Calculated distance to the site's neighbours and gap between filled and empty levels for germanium-doped crystals

Below are the distance to the site's neighbours and gap between filled and empty levels of 8 germanium-doped crystals. All values were calculated with r2SCAN using VASP.

| crystal | crystal structure | defect | mean distance to neighbours (Å) | gap between filled and empty levels (eV) |
|---|---|---|---|---|
| TiO2 | Fd-3m | Ge-doped, cell of 24 atoms | 1.738 | 3.90 |
| ZnSnO3 | R3c | Ge-doped, cell of 40 atoms | 1.944 | 1.96 |
| AlGaIn2N4 | I-4 | Ge-doped, cell of 32 atoms | 1.895 | 0.00 |
| Si4SnC5 | Cm | Ge-doped, cell of 30 atoms | 1.981 | 1.41 |
| BeSiAs2 | I-42d | Ge-doped, cell of 32 atoms | 2.330 | 0.00 |
| YSc2InN4 | Pmmm | Ge-doped, cell of 32 atoms | 2.165 | 0.00 |
| ScTaSi2O8 | I-4m2 | Ge-doped, cell of 36 atoms | 1.725 | 4.09 |
| Mg2InAgTe4 | I-42m | Ge-doped, cell of 32 atoms | 2.761 | 0.00 |

For the 3 crystals that contain oxygen, the gap between filled and empty levels comes to 3.32 eV on average, against 0.28 eV for the remaining ones. On the whole, the gap between filled and empty levels goes down as the distance to the site's neighbours goes up, although some crystals may not fit the trend. A case that breaks the pattern is Ge-doped Si4SnC5 next to Ge-doped AlGaIn2N4. Its distance to the site's neighbours is larger, 1.981 Å compared with 1.895 Å, and still its gap between filled and empty levels is larger, 1.41 eV compared with 0.00 eV.